We calculated the density and lattice parameter a of 9 crystals of space group P3m1 that contain lead with rSCAN, using VASP. The table collects the results.

```
crystal     density (g/cm³)  a (Å)
Si5Ge3PbC3              5.2  3.275
CdPbS2                  5.3  4.195
Ge3Pb                   6.4  4.231
CdPbSe2                 5.9  4.362
Si4Sn5Pb7               6.6  4.529
Ge3Sn2Pb7               7.4  4.596
CdPbTe2                 5.8  4.638
SiSn2Pb5                7.3  4.683
La2Au2GePb             10.3  4.707
```

Crystals with a larger lattice parameter a mostly have a higher density too. CdPbTe2 and Ge3Pb go against this. CdPbTe2 has the larger lattice parameter a, 4.638 Å to 4.231 Å, while its density of 5.8 g/cm³ is lower than the 6.4 g/cm³ of Ge3Pb.

The lattice parameter a ranges from 3.275 Å for Si5Ge3PbC3 up to 4.707 Å for La2Au2GePb. The lattice parameter a of SiSn2Pb5 is 4.683 Å, that of La2Au2GePb 4.707 Å, close to each other. Yet the density is 7.3 g/cm³ for SiSn2Pb5 and 10.3 g/cm³ for La2Au2GePb.